This table holds calculated Fermi velocity and density of states near the Fermi level for 9 crystals that contain palladium. The method is LDA, and the program is Elk. The structures used here were relaxed with PBEsol in advance. The mean atomic mass is not a calculated result. It follows from the formula.

```
crystal  structure  mean Fermi velocity (×10⁵ m/s)  mean atomic mass (u)  DOS within 0.2 eV of the Fermi level (states/eV per atom)
Ag2PdSn    Heusler                             9.2                110.22                                                       0.35
Li2GaPd      F-43m                             8.5                 47.51                                                       0.36
PdTe     NiAs type                             5.9                117.01                                                       0.51
Ni2PdSn    Heusler                             5.7                 85.63                                                       0.59
PdRuSi2     P4/mmm                             5.2                 65.91                                                       0.43
PdIr2       I4/mmm                             4.2                163.62                                                       1.25
PdMoSi2     P4/mmm                             3.9                 64.64                                                       0.55
AgPd3         Cmmm                             3.3                106.78                                                       1.14
AuPd3         Cmmm                             2.8                129.06                                                       1.49
```

- A higher Fermi velocity tends to go with a lower density of states near the Fermi level.
- PdTe and PdRuSi2 break the pattern. The Fermi velocity of PdTe is higher (5.9 ×10⁵ m/s against 5.2 ×10⁵ m/s), but its density of states near the Fermi level is higher (0.51 states/eV per atom against 0.43 states/eV per atom).
- The density of states near the Fermi level is highest for AuPd3, at 1.49 states/eV per atom, and lowest for Ag2PdSn, at 0.35 states/eV per atom.